Results: volume per atom, maximum zone-centre phonon frequency without LO shift, elastic constant C13 and elastic constant C12 of crystals of space group I4mm

The values of volume per atom, maximum zone-centre phonon frequency without LO shift, elastic constant C13 and elastic constant C12 shown here for 16 crystals of space group I4mm come from PET-OMat-S calculations carried out in UPET 0.3.1. It should be kept in mind that this sort of calculation does not establish whether the crystals can be made, and some are purely hypothetical.

| crystal | volume per atom (Å³) | max. phonon at Γ, no LO shift (cm⁻¹) | C13 (GPa) | C12 (GPa) |
|---|---|---|---|---|
| Al6CuIrMo | 17.33 | 338.71 | 89 | 102 |
| VSiGe | 13.87 | 309.54 | 85 | 151 |
| HfTiCu2Ge2 | 15.52 | 256.48 | 80 | 111 |
| Al3NiCu | 13.49 | 289.36 | 99 | 93 |
| HfTaNbC3 | 11.69 | 623.66 | 120 | 201 |
| Ce2GaSb4As | 25.01 | 150.90 | 43 | 63 |
| Fe2Co2Ni3 | 11.02 | 290.80 | 125 | 45 |
| CoNi2Pd2 | 12.73 | 253.09 | 145 | 89 |
| CoPdRuSi6 | 14.71 | 352.89 | 136 | 103 |
| Co3Ni2Cu2 | 11.08 | 271.40 | 139 | 69 |
| CoW2Si3Ge3 | 14.07 | 391.06 | 100 | 128 |
| Al4CoNiPt2 | 13.42 | 341.14 | 159 | 82 |
| FeCoPt | 12.98 | 243.54 | 185 | 94 |
| HfNbCrN3 | 10.71 | 690.44 | 139 | 186 |
| NbNiWSi6 | 13.67 | 493.67 | 86 | 129 |
| MoSiGe | 14.45 | 335.80 | 81 | 113 |

Of all the entries, Ce2GaSb4As comes out with the largest volume per atom (25.01 Å³) and HfNbCrN3 with the smallest volume per atom (10.71 Å³). A higher elastic constant C13 tends to go with a smaller volume per atom, although not in every case. This does not hold for Al4CoNiPt2 and Fe2Co2Ni3. The elastic constant C13 of Al4CoNiPt2 is higher (159 GPa against 125 GPa), but its volume per atom of 13.42 Å³ is larger than the 11.02 Å³ of Fe2Co2Ni3.